### Computed maximum zone-centre phonon frequency without LO shift and isotopically pure lattice thermal conductivity at 300 K of selected crystals of space group P3m1

This table gives calculated values of the maximum zone-centre phonon frequency without LO shift and isotopically pure lattice thermal conductivity at 300 K for 6 crystals of space group P3m1. All calculations were carried out with PET-OMAD-S in UPET.

<table>
<tr><th>crystal</th><th>max. phonon at Γ, no LO shift (cm⁻¹)</th><th>lattice thermal conductivity at 300 K, single isotopes (W/(m K))</th></tr>
<tr><td>HgZnTe2</td><td>171.5</td><td>1.2</td></tr>
<tr><td>MgHgTe2</td><td>240.2</td><td>1.2</td></tr>
<tr><td>AlGaBiAs</td><td>337.0</td><td>3.1</td></tr>
<tr><td>ZnCdSe2</td><td>207.7</td><td>4.3</td></tr>
<tr><td>ScGaInN3</td><td>618.9</td><td>5.5</td></tr>
<tr><td>Ga3AlAs4</td><td>357.0</td><td>25.6</td></tr>
</table>

The isotopically pure lattice thermal conductivity at 300 K and the maximum zone-centre phonon frequency without LO shift broadly move together. A crystal with a higher isotopically pure lattice thermal conductivity at 300 K will usually have a higher maximum zone-centre phonon frequency without LO shift, though not always. ZnCdSe2 and MgHgTe2 go against this tendency. The isotopically pure lattice thermal conductivity at 300 K is higher for ZnCdSe2 (4.3 W/(m K)) than for MgHgTe2 (1.2 W/(m K)), whereas the maximum zone-centre phonon frequency without LO shift of ZnCdSe2, 207.7 cm⁻¹, is lower than that of MgHgTe2, 240.2 cm⁻¹.

For the 3 crystals that contain gallium, the mean maximum zone-centre phonon frequency without LO shift comes to 437.6 cm⁻¹. For all other crystals it is 206.5 cm⁻¹. ScGaInN3 has the highest maximum zone-centre phonon frequency without LO shift in the table, at 618.9 cm⁻¹, whereas the lowest maximum zone-centre phonon frequency without LO shift belongs to HgZnTe2, at 171.5 cm⁻¹.